The following table gives the change in volume per atom and distance to the site's neighbours for 19 point defects in crystals that contain sulfur. The values are results of PET-OMat-S+D3(BJ) calculations run in UPET 0.3.1.

| crystal | crystal structure | defect | change in volume (%) | mean distance to neighbours (Å) |
|---|---|---|---|---|
| GeS2 | P4_2/nmc | Fe-doped, cell of 24 atoms | -1.0 | 2.11 |
| BPS4 | I222 | 16.7% Ge, +2.4% biaxial strain in the (001) plane | -0.6 | 2.22 |
| Ga3InSe2S2 | P3m1 | P-doped, cell of 32 atoms | -0.9 | 2.33 |
| Ga3InSe3S | P3m1 | Al-doped, cell of 32 atoms | 0.0 | 2.38 |
| Zr2HfS6 | P-3m1 | Ti-doped, cell of 36 atoms | -1.3 | 2.46 |
| MgZn5Te3S3 | Pm | Cu-doped, cell of 24 atoms | -1.4 | 2.46 |
| TiPb2S6 | P-3m1 | Ga-doped, cell of 36 atoms | -2.7 | 2.48 |
| BiSbS2I2 | Pmc2_1 | Ge-doped, cell of 24 atoms | -1.6 | 2.52 |
| W4SeS7 | P3m1 | As-doped, cell of 36 atoms | 0.1 | 2.56 |
| Hf5Se2S8 | P-3m1 | As-doped, cell of 45 atoms | -0.3 | 2.69 |
| ZrHfSe2S2 | P-3m1 | Cl-doped, cell of 24 atoms | -0.2 | 2.69 |
| MoSeS | P-3m1 | 25% Bi | 7.5 | 2.71 |
| Sn4SeS7 | R3m | 7.14% As | 0.8 | 2.71 |
| W2Mo2Se3S5 | P3m1 | 11.1% I | 0.8 | 2.74 |
| ZrTiSeS3 | P3m1 | I-doped, cell of 24 atoms | 2.4 | 2.83 |
| Sn3SeS5 | P3m1 | Br-doped, cell of 36 atoms | -0.6 | 2.87 |
| Sn4Se3S5 | P3m1 | 16.7% Br | 0.9 | 2.95 |
| SnS2 | CdI2 type | Bi-doped, cell of 27 atoms | 2.8 | 2.96 |
| HfTiSe2S2 | P3m1 | Bi-doped, cell of 24 atoms | 0.7 | 3.11 |

The largest change in volume per atom in the table belongs to MoSeS with 25% Bi (7.5 %), whereas the smallest change in volume per atom is found for Ga-doped TiPb2S6 (-2.7 %). Ordering the crystals by change in volume per atom shows that the distance to the site's neighbours mostly follows. Those with a larger change in volume per atom usually have a larger distance to the site's neighbours. The trend does not hold for all pairs. The change in volume per atom of MoSeS with 25% Bi is larger than that of Bi-doped HfTiSe2S2 (7.5 % against 0.7 %), but its distance to the site's neighbours is smaller (2.71 Å against 3.11 Å).